Computed elastic constant C13, phonon-limited hole mobility at 300 K and basal-plane phonon-limited electron mobility at 300 K of crystals of space group P3m1

Using VASP and r2SCAN, we determined the elastic constant C13, phonon-limited hole mobility at 300 K and basal-plane phonon-limited electron mobility at 300 K of 8 crystals of space group P3m1. The table summarizes these results. Mobilities combine HSE06 bands (VASP) with GGA electron–phonon couplings (Quantum ESPRESSO).

```
crystal	C13 (GPa)	hole mobility at 300 K (cm²/(V s))	basal-plane phonon-limited electron mobility at 300 K (cm²/(V s))
Al2InAs3	35.9	279.36	3388.1
AlSiCN	79.6	80.77	371.5
Al2GaP3	44.5	132.88	433.4
MgSnPbS3	47.2	214.27	61.2
InSiCN	79.2	53.36	679.0
AlGa2P3	41.5	184.06	323.5
AlIn2P3	39.4	180.60	1955.9
AlGa2As3	33.6	314.49	6092.3
```

The phonon-limited hole mobility at 300 K tended to fall as the elastic constant C13 rose. The tendency did not hold for MgSnPbS3 compared with AlIn2P3: with a higher elastic constant C13 (47.2 GPa against 39.4 GPa), MgSnPbS3 had a higher phonon-limited hole mobility at 300 K, 214.27 cm²/(V s) against 180.60 cm²/(V s). Whether every crystal considered here can be synthesised was not addressed by these calculations, and some of them are known only in theory.